Crystals of space group P31m that contain sulfur: volume per atom and lattice parameter c

This entry recorded the volume per atom and lattice parameter c of 10 crystals of space group P31m that contain sulfur. All values were calculated at the PET-OMAD-S level with UPET.

```
crystal        volume per atom (Å³)  c (Å)
Na2LiGa3Se3S3                19.297   6.66
Zn2CdHg3Se3S3                24.670   6.72
Zn3Hg3TeSe2S3                24.628   6.75
Mg6Te2SeS3                   26.348   6.82
Ca3Zn2CdSe3S3                27.192   6.87
Zn6Te5S                      26.351   6.91
Cd6Se5S                      27.557   6.97
Cd6Te2SeS3                   28.252   7.07
Cd3Hg3Te2SeS3                28.583   7.08
Zn2CdSn3Se3S3                27.921   7.98
```

The table showed a tendency for crystals of larger lattice parameter c to have a larger volume per atom. An exception was Zn3Hg3TeSe2S3: its lattice parameter c of 6.75 Å was larger than the 6.72 Å of Zn2CdHg3Se3S3, yet its volume per atom, 24.628 Å³, was smaller than that of Zn2CdHg3Se3S3, 24.670 Å³. For the 6 crystals that contain cadmium, the mean lattice parameter c came to 7.12 Å. The remaining crystals averaged 6.79 Å. No crystal in the table exceeded Zn2CdSn3Se3S3 in lattice parameter c, which came to 7.98 Å, and none fell below Na2LiGa3Se3S3, at 6.66 Å.